Density of states near the Fermi level, degree of spin polarisation near the Fermi level and net spin moment per atom calculated for crystals that contain silicon

Using VASP with r2SCAN, we computed the density of states near the Fermi level, degree of spin polarisation near the Fermi level and net spin moment per atom of 11 crystals that contain silicon. The results are listed in the table. For the geometry, structures that had previously been relaxed with PBEsol were used. The mean atomic mass followed from the formula and was therefore not one of the calculated results.

| crystal | DOS within 0.2 eV of the Fermi level (states/eV per atom) | degree of spin polarisation (%) | net moment per atom (μB) | mean atomic mass (u) |
|---|---|---|---|---|
| La2NiSiO6 (P4/mmm) | 0.121 | 69.4 | 0.172 | 46 |
| InFe2Co4Si (R-3m) | 0.162 | 88.5 | 1.375 | 61 |
| Co2PdPt3Si3 (Amm2) | 0.230 | 50.4 | 0.275 | 99 |
| Co3IrSi3Ge (Pm) | 0.298 | 19.5 | 0.164 | 66 |
| CoPt5Si2Ge (Pm) | 0.309 | 48.0 | 0.133 | 129 |
| CsFe2SiAs (I4mm) | 0.421 | 48.2 | 0.538 | 70 |
| TaFeSi2Pb2 (C2/m) | 0.465 | 16.3 | 0.390 | 118 |
| LaGdRu4Si4 (Cmmm) | 0.475 | 2.5 | 0.718 | 81 |
| NdPd2Si2 (I4/mmm) | 0.638 | 8.3 | 0.652 | 83 |
| CrFeSiGe (P2_1) | 0.646 | 29.7 | 0.853 | 52 |
| Fe3Si (Fm-3m) | 0.682 | 34.7 | 1.569 | 49 |

I found that a higher density of states near the Fermi level usually went together with a lower degree of spin polarisation near the Fermi level. This did not hold for Fe3Si and TaFeSi2Pb2. The density of states near the Fermi level of Fe3Si was higher, 0.682 states/eV per atom against 0.465 states/eV per atom, yet its degree of spin polarisation near the Fermi level was higher, 34.7 % against 16.3 %. At the top end, the density of states near the Fermi level of Fe3Si was 0.682 states/eV per atom. At the bottom end was La2NiSiO6, with a density of states near the Fermi level of 0.121 states/eV per atom. For the 4 crystals that contain cobalt, the mean density of states near the Fermi level came to 0.250 states/eV per atom, compared with 0.493 states/eV per atom for all the others.